Young's modulus and elastic constant C11 of crystals that contain lanthanum, computed values

For 12 crystals that contain lanthanum, the Young's modulus and elastic constant C11 given here were obtained from PBEsol calculations carried out with the unnamed code.

| crystal | Young's modulus (GPa) | C11 (GPa) |
|---|---|---|
| LaHfN2 (R-3m) | 313.2 | 343 |
| La3Sb2S (P-3m1) | 89.6 | 110 |
| La3AlN (Pm-3m) | 111.8 | 146 |
| LaAl2GaO6 (R3) | 233.7 | 342 |
| La2O3 (P-4m2) | 103.0 | 169 |
| ThLaRu6B4 (P6/mmm) | 274.4 | 401 |
| LaH2 (fluorite) | 84.4 | 92 |
| La2Mg17 (R-3m) | 69.2 | 79 |
| La2TeS2 (P-3m1) | 64.9 | 90 |
| La2SnPbO6 (R-3) | 107.5 | 199 |
| LaGa3 (Cu3Au type) | 91.5 | 117 |
| LaAuPb (P6_3mc) | 92.3 | 130 |

Of all the crystals in the table, ThLaRu6B4 shows the highest elastic constant C11 (401 GPa) and La2Mg17 the lowest (79 GPa). There is a general tendency for the Young's modulus to be higher in crystals whose elastic constant C11 is higher. La2O3 and La3AlN go against this: La2O3 has the higher elastic constant C11 of the two (169 GPa against 146 GPa), yet its Young's modulus is lower (103.0 GPa against 111.8 GPa). It should be kept in mind that calculations like these leave open whether all of the crystals can be made, as some exist only on paper.